For 13 point defects in crystals that contain indium, the maximum shift of a host atom, outward shift of the neighbours and defect formation energy were calculated with PET-MAD-S 1.6 in UPET. The values are collected in the following table.

```
crystal       crystal structure                                             defect  max. shift of a host atom (Å)  mean outward shift of neighbours (Å)  defect formation energy (eV)
Ga3InSb4                  P-43m                Sb-on-Ga antisite, cell of 32 atoms                           0.20                                  0.20                           1.6
In2CuAgS4                 P-4m2                       In vacancy, cell of 31 atoms                           0.28                                 -0.18                           3.7
In7Pt3                    Im-3m  Pt-on-In antisite (7-fold site), cell of 40 atoms                           0.22                                 -0.07                           2.4
AlIn3SbAs3                  R3m                Al-on-In antisite, cell of 32 atoms                           0.15                                 -0.14                          -0.3
Ga4In2Sb3As3               P3m1  As-on-Sb antisite (site 2 of 3), cell of 36 atoms                           0.15                                 -0.13                          -0.3
In6As5P                      Cm         As vacancy (site 5 of 5), cell of 35 atoms                           0.51                                 -0.20                           2.6
GaIn2As3                   P3m1  Ga-on-In antisite (site 2 of 2), cell of 24 atoms                           0.14                                 -0.12                          -0.1
Sc6InCd                   P-6m2  Cd-on-Sc antisite (site 2 of 2), cell of 24 atoms                           0.08                                 -0.01                          -0.1
GaInSbAs                     Pm  Ga-on-In antisite (site 2 of 2), cell of 32 atoms                           0.13                                 -0.13                          -0.1
GaInN2                     P3m1                In-on-Ga antisite, cell of 36 atoms                           0.16                                  0.16                           0.8
AlIn2SbP2                 P-3m1                       Al vacancy, cell of 23 atoms                           0.14                                  0.14                           2.1
Ga4In3As2P5                  Cm  As-on-Ga antisite (site 2 of 4), cell of 28 atoms                           0.16                                  0.10                           2.3
Ga2InAs2P                  Imm2                 As-on-P antisite, cell of 30 atoms                           0.06                                  0.06                           0.1
```

The maximum shift of a host atom ranges from 0.06 Å for the As-on-P antisite in Ga2InAs2P to 0.51 Å for the As vacancy in In6As5P. A crystal with a higher defect formation energy usually also has a larger maximum shift of a host atom, with some exceptions. The trend does not hold for the As-on-P antisite in Ga2InAs2P and the Al-on-In antisite in AlIn3SbAs3. Although the defect formation energy of the As-on-P antisite in Ga2InAs2P is higher, at 0.1 eV compared with -0.3 eV, its maximum shift of a host atom is smaller: 0.06 Å against 0.15 Å. The trend also fails for the Cd-on-Sc antisite in Sc6InCd relative to the As-on-Sb antisite in Ga4In2Sb3As3. Although the defect formation energy of the Cd-on-Sc antisite in Sc6InCd, at -0.1 eV, is higher than the -0.3 eV of the As-on-Sb antisite in Ga4In2Sb3As3, the maximum shift of a host atom of the Cd-on-Sc antisite in Sc6InCd is smaller, with 0.08 Å compared with 0.15 Å. The defects are neutral, and their energies refer to atoms exchanged with the pure elements.